Crystals of space group R-3: density and volume per atom

Using the unnamed code with PBE, the density and volume per atom were calculated for 12 crystals of space group R-3, and the results are collected below. The mean atomic mass is not a calculated result but follows directly from the chemical formula.

```json
[
  {"crystal": "C", "density (g/cm³)": 3.5, "mean atomic mass (u)": 12, "volume per atom (Å³)": 5.65},
  {"crystal": "Zr2HfS6", "density (g/cm³)": 3.9, "mean atomic mass (u)": 61, "volume per atom (Å³)": 26.41},
  {"crystal": "Pd2PtS6", "density (g/cm³)": 4.8, "mean atomic mass (u)": 67, "volume per atom (Å³)": 23.03},
  {"crystal": "Sb", "density (g/cm³)": 5.7, "mean atomic mass (u)": 122, "volume per atom (Å³)": 35.31},
  {"crystal": "Sc", "density (g/cm³)": 2.8, "mean atomic mass (u)": 45, "volume per atom (Å³)": 26.64},
  {"crystal": "Si4Ge3", "density (g/cm³)": 3.6, "mean atomic mass (u)": 47, "volume per atom (Å³)": 21.72},
  {"crystal": "Hf2SnSe6", "density (g/cm³)": 5.8, "mean atomic mass (u)": 106, "volume per atom (Å³)": 30.21},
  {"crystal": "LiMg6Mo", "density (g/cm³)": 2.5, "mean atomic mass (u)": 31, "volume per atom (Å³)": 20.47},
  {"crystal": "PdPt2Se6", "density (g/cm³)": 7.1, "mean atomic mass (u)": 108, "volume per atom (Å³)": 25.36},
  {"crystal": "HfSn2Se6", "density (g/cm³)": 5.3, "mean atomic mass (u)": 99, "volume per atom (Å³)": 30.91},
  {"crystal": "CaPtCl6", "density (g/cm³)": 3.6, "mean atomic mass (u)": 56, "volume per atom (Å³)": 25.63},
  {"crystal": "ZrHfSe3", "density (g/cm³)": 7.1, "mean atomic mass (u)": 101, "volume per atom (Å³)": 23.59}
]
```

As a rule, though not without exception, the crystals with a higher mean atomic mass also show a higher density. The tendency does not hold for Sb compared with ZrHfSe3. Although the mean atomic mass of Sb is higher, 122 u as opposed to 101 u, its density of 5.7 g/cm³ is lower than the 7.1 g/cm³ of ZrHfSe3.

Although the atoms of Sb are heavier, it is the less dense of the two. This follows entirely from the volume per atom, which is 35.31 Å³ for Sb against 23.59 Å³ for ZrHfSe3. Of the crystals listed, 4 contain selenium. Their mean density is 6.3 g/cm³, while that of the others is 3.8 g/cm³.